The table below lists the band gap, ionisation energy and electron affinity of 6 sheets that contain tin, all calculated with PBEsol+D3(BJ) in GPAW. The geometry of each crystal comes from an earlier relaxation with PBE+D3(BJ), which is a different method from the one used here.

| crystal | form | band gap (eV) | ionisation energy (eV) | electron affinity (eV) |
|---|---|---|---|---|
| GeSnSe4 | single layer | 0.2 | 5.590 | 5.382 |
| SnSe2 | 2 layers | 0.6 | 5.959 | 5.368 |
| GeSn2Se6 | 2 layers | 0.2 | 5.766 | 5.584 |
| SnO | 2 layers | 0.9 | 4.440 | 3.490 |
| BaSnF4 | 2 layers | 3.3 | 5.607 | 2.266 |
| SnSeS | single layer | 0.9 | 6.045 | 5.131 |

Of all the crystals in the table, GeSn2Se6 has the largest electron affinity, 5.584 eV, and BaSnF4 the smallest, 2.266 eV. On the whole, the band gap is smaller where the electron affinity is larger. This is a tendency, not a strict law.